The table lists the minimum direct gaps of 9 crystals of three elements, calculated at the B3LYP level with PySCF. All calculations were performed on structures previously relaxed at the r2SCAN level. Values of the mean atomic mass follow from the formula of each crystal and are not calculation results.

| crystal | mean atomic mass (u) | minimum direct gap (eV) |
|---|---|---|
| SiGeSn2 (P-4m2) | 84.5 | 1.002 |
| Pb2SeS (R-3m) | 131.4 | 1.473 |
| AlGa3Sb4 (Amm2) | 90.4 | 1.174 |
| BaGeF6 (R-3m) | 40.5 | 8.519 |
| YTlS2 (P6_3/mmc) | 89.4 | 3.631 |
| BaTiF6 (R-3m) | 37.4 | 6.842 |
| AlTlS2 (P6_3/mmc) | 73.9 | 2.532 |
| BaSiF6 (R-3m) | 34.9 | 10.307 |
| Si4Ge3Sn (Pmm2) | 56.1 | 1.759 |

Crystals with a larger minimum direct gap tend to have a lower mean atomic mass. This tendency is not without exceptions. Although Pb2SeS has the larger minimum direct gap (1.473 eV against 1.002 eV for SiGeSn2), its mean atomic mass of 131.4 u is higher than that of SiGeSn2, 84.5 u. Of all entries, BaSiF6 shows the largest minimum direct gap, 10.307 eV, whereas the minimum direct gap of SiGeSn2, 1.002 eV, is the smallest. For the 3 entries that contain fluorine, the mean minimum direct gap amounts to 8.556 eV, as against 1.928 eV for the rest.